**Minimum direct gaps in a set of crystals that contain scandium**

I calculated the minimum direct gaps of 14 crystals that contain scandium with G0W0@PBE in VASP and list the results in the table below. Before these calculations, I relaxed the crystal structures with a different method, PBE. The mean atomic mass in the table is not a result of the calculations but follows directly from each formula.

\begin{tabular}{lrr}
\hline
crystal & mean atomic mass (u) & minimum direct gap (eV) \\
\hline
ScAlN2 (P-6m2) & 25.0 & 2.69 \\
ScGa2N3 (P6\_3mc) & 37.7 & 3.04 \\
ScN (zinc blende) & 29.5 & 3.50 \\
ScGaN2 (R-3m) & 35.7 & 3.71 \\
Sc2GaInO6 (P-6m2) & 37.0 & 3.74 \\
ScInO3 (R3c) & 41.6 & 4.00 \\
Ba2ScNbO6 (Fm-3m) & 50.9 & 4.12 \\
ScBiO3 (R3c) & 60.4 & 4.15 \\
LaScAl2O6 (P4/mmm) & 33.4 & 4.32 \\
ScAl3N4 (P3m1) & 22.7 & 4.43 \\
LaScSb2O6 (R3m) & 52.3 & 4.94 \\
ScGaO3 (R32) & 32.5 & 5.37 \\
ScAlGa2O6 (R3) & 30.7 & 5.58 \\
LiScF4 (R-3m) & 21.3 & 10.37 \\
\hline
\end{tabular}

LiScF4 shows the largest minimum direct gap in the table, 10.37 eV, while ScAlN2 shows the smallest, 2.69 eV. I find no clear relation between the mean atomic mass and the minimum direct gap in this set. Among the crystals, 5 contain nitrogen. Their mean minimum direct gap is 3.47 eV, compared with 5.18 eV for the others.